Computed volume per atom and lattice parameter c for crystals of space group P-62m that contain silicon

Below are the volume per atom and lattice parameter c of 6 crystals of space group P-62m that contain silicon. All values come from calculations with SCAN+rVV10 in VASP 6.6.1.

| crystal | volume per atom (Å³) | c (Å) |
|---|---|---|
| TiPdSi | 14.49 | 3.7250 |
| TiIrSi | 14.11 | 3.7811 |
| TiCoSi | 12.56 | 3.6858 |
| TiNiSi | 12.80 | 3.6546 |
| Pd2Si | 13.79 | 3.4690 |
| Cu2Si | 11.81 | 2.6349 |

In general, a larger volume per atom goes with a larger lattice parameter c in this table. Compare Pd2Si and TiCoSi. Although the volume per atom of Pd2Si is larger (13.79 Å³ against 12.56 Å³), its lattice parameter c (3.4690 Å) is smaller than the 3.6858 Å of TiCoSi. Among these crystals, TiIrSi has the largest lattice parameter c, at 3.7811 Å, while Cu2Si has the smallest, at 2.6349 Å.